This table collects 13 sheets that contain oxygen. Their ionisation energy, electron affinity and minimum direct gap were calculated with Quantum ESPRESSO 7.5 at the rev-vdW-DF2 level.

```
crystal          form  ionisation energy (eV)  electron affinity (eV)  minimum direct gap (eV)
NiPtO4       2 layers                   7.510                   6.976                    0.555
WBr2O2       2 layers                   6.891                   6.265                    0.753
WO2          4 layers                   6.373                   5.242                    1.588
PbSeO3   single layer                   6.171                   2.570                    3.716
PbC2O4   single layer                   6.055                   3.021                    3.034
ZnPtO2       2 layers                   5.927                   5.200                    0.867
ScHO2    single layer                   5.393                   1.683                    3.710
HfSnO3       2 layers                   5.234                   2.612                    3.416
LiHO         2 layers                   5.158                   1.442                    3.717
SnPbO2       4 layers                   4.949                   4.073                    1.692
GePbO2       2 layers                   4.738                   2.720                    2.471
MgH2O2   single layer                   4.708                   1.717                    2.991
Mg2H2O3      2 layers                   3.977                   1.433                    2.544
```

On the whole, electron affinity and minimum direct gap move in opposite directions here: a larger electron affinity usually comes with a smaller minimum direct gap. One exception is PbSeO3. Its electron affinity is larger than that of Mg2H2O3 (2.570 eV against 1.433 eV), yet its minimum direct gap is larger (3.716 eV against 2.544 eV). Of all entries, NiPtO4 has the smallest minimum direct gap and LiHO the largest, at 0.555 eV and 3.717 eV respectively.